## Point defects in crystals that contain oxygen and their calculated defect formation energy and density of states near the Fermi level

We computed the defect formation energy and density of states near the Fermi level of 11 point defects in crystals that contain oxygen with PBEsol in VASP 6.6.1. The values are listed below.

| crystal | crystal structure | defect | defect formation energy (eV) | DOS within 0.4 eV of the Fermi level (states/eV per atom) |
|---|---|---|---|---|
| SrCaRu2O6 | Amm2 | O vacancy (site 4 of 4), cell of 29 atoms | 3.66 | 0.7 |
| Mn2SO | R-3m | O vacancy, cell of 27 atoms | 3.42 | 0.6 |
| RuO2 | Pa-3 | O vacancy, cell of 23 atoms | 4.04 | 0.6 |
| RuBiO3 | R3c | Ru-on-Bi antisite, cell of 30 atoms | 2.12 | 0.6 |
| CsOs2O6 | Fd-3m | O vacancy, cell of 35 atoms | 3.04 | 0.6 |
| Ba6Bi3O2 | I4/mmm | O vacancy, cell of 32 atoms | 4.00 | 0.5 |
| RuPbO4 | P-42_1m | Ru vacancy, cell of 23 atoms | 5.00 | 0.4 |
| NbPbO3 | cubic perovskite | O vacancy, cell of 39 atoms | 4.45 | 0.3 |
| Sr2NbRuO6 | I4/m | Nb-on-Sr antisite, cell of 30 atoms | 3.83 | 0.2 |
| TiO | P-62m | C interstitial, cell of 37 atoms | 1.42 | 0.2 |
| Sr2TiNbO6 | P4/mmm | Sr vacancy, cell of 29 atoms | 3.53 | 0.1 |

At the two ends of the range in defect formation energy are the Ru vacancy in RuPbO4, with 5.00 eV, and the C interstitial in TiO, with 1.42 eV. No clear trend links the density of states near the Fermi level to the defect formation energy in this table.

Defect energies are for neutral defects, with atoms exchanged with the pure elements.